We calculate the band gaps of 11 crystals of space group P-43m with PBE0, using VASP, and collect the results in the table below. We first relax all structures with PBEsol and then run the calculations on them. The mean atomic mass does not come from the calculations. It follows from the formula.

```
crystal      mean atomic mass (u)  band gap (eV)
Hf3TiO8                     59.28           5.86
RbK3Na4Te4                  67.09           3.54
CuAg3I4                    111.84           3.11
Zn3CdTe4                   102.37           2.71
VCu3Se4                     69.68           2.51
Ti4PdPt3Si4                 82.96           2.29
Ti4PdPt3Ge4                 97.80           2.09
Ti4PdPt3Sn4                113.16           1.80
Ti4Ni4SiGe3                 56.02           1.60
Cs4BrN                     104.26           0.52
Cs4NCl                      96.85           0.49
```

- Hf3TiO8 gives the largest band gap, 5.86 eV. At the other end, Cs4NCl gives 0.49 eV.
- We find no clear connection between the band gap and the mean atomic mass here.
- Along the series Ti4PdPt3Si4 2.29 eV, Ti4PdPt3Ge4 2.09 eV, Ti4PdPt3Sn4 1.80 eV, where only one element moves down its group, the band gap falls at each step.